Table of mean nearest-neighbour distance, formation energy and density for crystals of space group I4mm

In MACE 0.3.16, we ran MACE-MPA-0 calculations on 15 crystals of space group I4mm. The table holds the resulting mean nearest-neighbour distance, formation energy and density. Keep in mind that the mean atomic mass is given by the formula. It is not an output of the calculations.

| crystal | mean atomic mass (u) | mean nearest-neighbour distance (Å) | formation energy (eV/atom) | density (g/cm³) |
|---|---|---|---|---|
| BaCa3Sb2O | 73.9 | 2.8060 | -1.6663 | 4.3 |
| Ba3Zr2Te3S4 | 92.1 | 2.7911 | -1.5271 | 4.7 |
| SrPd2SbAs | 99.4 | 2.7705 | -0.7584 | 7.4 |
| ScGaInAs3 | 75.7 | 2.6696 | -0.4253 | 5.6 |
| Ge5Te2SeS2 | 76.1 | 2.6474 | -0.1414 | 5.2 |
| CrAlMo | 58.3 | 2.5693 | -0.1079 | 6.8 |
| Al6Ni2PtRh2Ir | 72.7 | 2.5458 | -0.8883 | 9.1 |
| Zn2FeRu3Si2 | 68.2 | 2.5152 | -0.3057 | 8.7 |
| BaPb3O4 | 102.9 | 2.3682 | -1.5819 | 7.2 |
| BaTiTeO2 | 69.0 | 2.3551 | -2.1357 | 6.0 |
| Hf2Ta3Nb2C7 | 83.6 | 2.2348 | -0.7466 | 12.0 |
| Sc4GaIn2N7 | 41.2 | 2.1864 | -1.0066 | 5.8 |
| HfRuPb2O6 | 79.0 | 2.1685 | -1.9119 | 9.7 |
| Hf2VCN2 | 74.7 | 2.1551 | -1.2720 | 11.1 |
| HfTiSn2Pb4O12 | 74.2 | 2.1134 | -2.0579 | 8.8 |

- With 12.0 g/cm³, the density of Hf2Ta3Nb2C7 is the highest in this table. The density of BaCa3Sb2O, 4.3 g/cm³, is the lowest.
- Crystals with a larger mean nearest-neighbour distance tend to have a lower density.
- Al6Ni2PtRh2Ir and Sc4GaIn2N7 go against this tendency. The mean nearest-neighbour distance is 2.5458 Å for Al6Ni2PtRh2Ir and 2.1864 Å for Sc4GaIn2N7, so it is larger for Al6Ni2PtRh2Ir, but the density of Al6Ni2PtRh2Ir is higher: 9.1 g/cm³ compared with 5.8 g/cm³.
- Compare Sc4GaIn2N7 and HfRuPb2O6. Their mean nearest-neighbour distance is almost equal, at 2.1864 Å and 2.1685 Å, while the density is 5.8 g/cm³ for Sc4GaIn2N7 and 9.7 g/cm³ for HfRuPb2O6.
- If you split the table into the 4 crystals that contain hafnium and the rest, the mean density is 10.4 g/cm³ for the first group and 6.4 g/cm³ for the second.